**Films that contain zinc: ionisation energy, minimum direct gap and electron affinity**

Calculated values, PBE in GPAW: ionisation energy, minimum direct gap and electron affinity for 14 films that contain zinc, one row per crystal. Before these runs, the structures were relaxed with PBEsol.

\begin{tabular}{lrrrrr}
\hline
crystal & crystal structure & film & ionisation energy (eV) & minimum direct gap (eV) & electron affinity (eV) \\
\hline
LiZnPS4(100) & I-4 & 14.3 Å & 6.059 & 2.795 & 3.4 \\
Zn2CdHgS4(11-20) & P3m1 & 5.9 Å & 6.014 & 2.075 & 3.9 \\
ZnHgSe2(11-20) & P3m1 & 8.3 Å & 5.598 & 1.312 & 4.3 \\
Zn5SeS4(010) & Cm & 3.8 Å & 5.998 & 3.035 & 3.0 \\
ZnCdO2(11-20) & – & 8 Å, Cd at the surface & 5.730 & 0.787 & 4.9 \\
MgZn3O4(11-20) & P3m1 & 4.9 Å & 5.848 & 1.915 & 3.9 \\
ZnCd2SeS2(010) & Imm2 & 12.2 Å & 5.748 & 1.536 & 4.2 \\
ZnSiS3(010) & Cc & 11.1 Å & 5.850 & 2.082 & 4.1 \\
Zn2CdTe3(100) & I-4m2 & 11.0 Å & 5.119 & 1.545 & 3.6 \\
Zn2NCl(100) & Pna2\_1 & 9.1 Å & 5.691 & 1.970 & 3.8 \\
CdZnS2(11-20) & – & 8 Å, S at the surface & 6.117 & 2.205 & 3.9 \\
ZnCdHgTe3(100) & Imm2 & 9.0 Å & 5.046 & 1.166 & 3.9 \\
ZnSiP2(11-20) & R3m & 3.8 Å & 5.748 & 1.567 & 4.2 \\
ZnCdF4(010) & Cmmm & 14.0 Å & 8.018 & 2.678 & 5.3 \\
\hline
\end{tabular}

Where the ionisation energy is higher, the minimum direct gap is usually larger too. The rule is not strict. One exception is ZnCdO2(11-20): its ionisation energy is higher than that of Zn2CdTe3(100) (5.730 eV against 5.119 eV), yet its minimum direct gap is smaller (0.787 eV against 1.545 eV).

CdZnS2(11-20) and Zn5SeS4(010) likewise do not fit. I get a higher ionisation energy for CdZnS2(11-20) (6.117 eV) than for Zn5SeS4(010) (5.998 eV), and still the minimum direct gap of CdZnS2(11-20) (2.205 eV) is smaller than that of Zn5SeS4(010) (3.035 eV). Of all rows, Zn5SeS4(010) shows the largest minimum direct gap, at 3.035 eV. The smallest minimum direct gap belongs to ZnCdO2(11-20), at 0.787 eV.